This report covers 10 yttrium vacancies. Their maximum shift of a host atom and outward shift of the neighbours were obtained from PET-MAD-S 1.6 calculations carried out with UPET 0.3.1.

```
crystal    crystal structure                                      defect  max. shift of a host atom (Å)  mean outward shift of neighbours (Å)
Y3Au4                    R-3                 Y vacancy, cell of 27 atoms                          1.202                                -0.098
YSb                rock salt                 Y vacancy, cell of 31 atoms                          0.040                                -0.030
Sr2Y2P2C               P-6m2   Y vacancy (3-fold site), cell of 27 atoms                          0.235                                 0.235
LaY3P4                I4/mmm   Y vacancy (site 2 of 2), cell of 31 atoms                          0.084                                 0.068
Y3Sc2InP6               P3m1   Y vacancy (site 3 of 3), cell of 47 atoms                          0.113                                 0.033
YRu2Si2               I4/mmm                 Y vacancy, cell of 24 atoms                          0.016                                 0.000
Y2Sc2InN5                 Cm   Y vacancy (site 2 of 2), cell of 29 atoms                          0.228                                 0.142
Y10Si3Ge3              P-62m  Y vacancy (next to 3 Ge), cell of 31 atoms                          0.203                                 0.124
YCu5                  P6/mmm                 Y vacancy, cell of 35 atoms                          0.213                                -0.040
YSe                rock salt                 Y vacancy, cell of 31 atoms                          0.040                                -0.040
```

Sorted from the largest outward shift of the neighbours to the smallest outward shift of the neighbours, the list starts with the Y vacancy in Sr2Y2P2C at 0.235 Å and ends with the Y vacancy in Y3Au4 at -0.098 Å. The maximum shift of a host atom does not follow the outward shift of the neighbours in any clear way across these crystals. Of the crystals in the table, 3 contain phosphorus. Their mean outward shift of the neighbours is 0.112 Å, while the others have a mean of 0.008 Å.